A table of maximum shift of a host atom and gap between filled and empty levels for point defects in crystals that contain rubidium

The maximum shift of a host atom and gap between filled and empty levels of 9 point defects in crystals that contain rubidium fill the table below. None of these numbers is measured. The unnamed code computes them all with PBEsol.

```
crystal     crystal structure                                      defect  max. shift of a host atom (Å)  gap between filled and empty levels (eV)
Rb4VGaF12               P-3m1           Rb interstitial, cell of 37 atoms                            1.3                                       0.0
RbAuIBr2                  P-1  Br vacancy (4-fold site), cell of 29 atoms                            3.4                                       0.0
RbKAl2F8                 Cmmm   F vacancy (site 1 of 3), cell of 23 atoms                            0.1                                       0.8
RbLaS2                   R-3m                La vacancy, cell of 27 atoms                            0.3                                       0.0
Cs5RbCl6                P-3m1            H interstitial, cell of 37 atoms                            0.1                                       2.4
RbBiTe2              P6_3/mmc           Rb interstitial, cell of 33 atoms                            0.9                                       0.0
RbTlTe                   Pnma           Tl interstitial, cell of 25 atoms                            0.5                                       0.0
RbInS2                 I4/mcm           In interstitial, cell of 33 atoms                            1.4                                       0.0
RbSn2AsBr2              P-6m2           Sn interstitial, cell of 25 atoms                            1.9                                       0.0
```

The table shows an opposing tendency: a larger gap between filled and empty levels usually goes with a smaller maximum shift of a host atom.